The table below lists the longitudinal speed of sound, mean nearest-neighbour distance and Young's modulus of 11 crystals that contain germanium, all calculated with MACE-MPA-0+D3(BJ) in MACE.

| crystal | longitudinal speed of sound (km/s) | mean nearest-neighbour distance (Å) | Young's modulus (GPa) |
|---|---|---|---|
| MgCu2GeTe4 (I-4) | 3.447 | 2.5908 | 34.9 |
| Sr2HfGeO6 (Fm-3m) | 6.699 | 2.0984 | 263.3 |
| Zr3Ge3N8 (Imm2) | 6.508 | 1.9624 | 168.1 |
| Hf2GeSnO8 (Pm) | 4.892 | 1.9618 | 121.4 |
| ZrGeO4 (Pmn2_1) | 7.596 | 1.9562 | 236.1 |
| ZrGeO4 (P2_1/c) | 7.567 | 1.9366 | 249.4 |
| SiGe2PbO8 (Cmmm) | 7.158 | 1.8804 | 287.8 |
| SiGe2SnO8 (Pm) | 8.197 | 1.8715 | 328.8 |
| Mg4SiGeO8 (F-43m) | 8.845 | 1.8260 | 261.1 |
| Zn4SiGeO8 (I-4) | 6.022 | 1.7868 | 104.4 |
| TiSi2GeN4O2 (P1) | 5.952 | 1.7050 | 110.4 |

There is a general tendency here: where the longitudinal speed of sound is higher, the Young's modulus is usually higher as well. This does not hold for ZrGeO4 (Pmn2_1) and Sr2HfGeO6. The longitudinal speed of sound of ZrGeO4 (Pmn2_1) is higher (7.596 km/s against 6.699 km/s), but its Young's modulus of 236.1 GPa is lower than the 263.3 GPa of Sr2HfGeO6.